Below are calculated effective hole mass and minimum direct gap for 15 single layers. Method: PBEsol, program: VASP 6.6.1.

| crystal | hole mass (mₑ) | minimum direct gap (eV) |
|---|---|---|
| Zr3HfSe6S2 | 0.168 | 0.4 |
| AlGaIn2Te2Se2 | 0.227 | 1.2 |
| ScSnSbS4 | 0.296 | 1.0 |
| InBCO | 0.377 | 0.7 |
| YTa2BiS4O4 | 0.397 | 1.7 |
| GeSnS4 | 0.446 | 1.1 |
| In2Sb2Te2SeS3 | 0.505 | 1.3 |
| Mo2TeSe2S | 0.679 | 1.4 |
| PbBrF | 0.907 | 3.5 |
| SnIBr | 1.067 | 2.6 |
| Na2O | 1.068 | 1.0 |
| CrMoO6 | 1.160 | 1.5 |
| CaHBr | 2.931 | 4.1 |
| Zn3SiPb2Cl18 | 3.357 | 1.5 |
| CdBiClO2 | 3.810 | 3.2 |

The effective hole mass runs from 0.168 mₑ for Zr3HfSe6S2 up to 3.810 mₑ for CdBiClO2. As a rule, though with exceptions, the effective hole mass is larger where the minimum direct gap is larger. YTa2BiS4O4 and Na2O go against this. YTa2BiS4O4 has the larger minimum direct gap of the two (1.7 eV against 1.0 eV), yet its effective hole mass is smaller: 0.397 mₑ against 1.068 mₑ. PbBrF and Zn3SiPb2Cl18 are another exception: PbBrF has the larger minimum direct gap (3.5 eV against 1.5 eV), yet its effective hole mass is smaller (0.907 mₑ against 3.357 mₑ). 6 of the crystals contain sulfur. Their effective hole mass averages 0.415 mₑ, while the others come to 1.656 mₑ.